# Minimum direct gap and effective electron mass of crystals of space group Pmm2 that contain oxygen

Minimum direct gap and effective electron mass were calculated for 6 crystals of space group Pmm2 that contain oxygen with PW91 in SIESTA 5.4.2 and are collected below. Mean atomic mass: taken from the formula, not computed.

| crystal | minimum direct gap (eV) | mean atomic mass (u) | electron mass (mₑ) |
|---|---|---|---|
| LiHf2AlO6 | 2.6 | 49 | 0.5 |
| LiHf2InO6 | 2.2 | 57 | 0.6 |
| LiHf2GaO6 | 1.8 | 53 | 0.6 |
| BaZr2PbO6 | 3.5 | 62 | 0.7 |
| BaZr2SnO6 | 3.1 | 53 | 0.7 |
| LiScHf2O6 | 3.5 | 50 | 0.9 |

Where the minimum direct gap is larger, the effective electron mass is mostly larger too. LiHf2AlO6 vs LiHf2GaO6: the minimum direct gap of LiHf2AlO6 is larger (2.6 eV vs 1.8 eV), its effective electron mass smaller (0.5 mₑ vs 0.6 mₑ). Contrary to the trend. Minimum direct gap along the group: LiHf2AlO6 2.6 eV, LiHf2GaO6 1.8 eV, LiHf2InO6 2.2 eV. Not monotonic.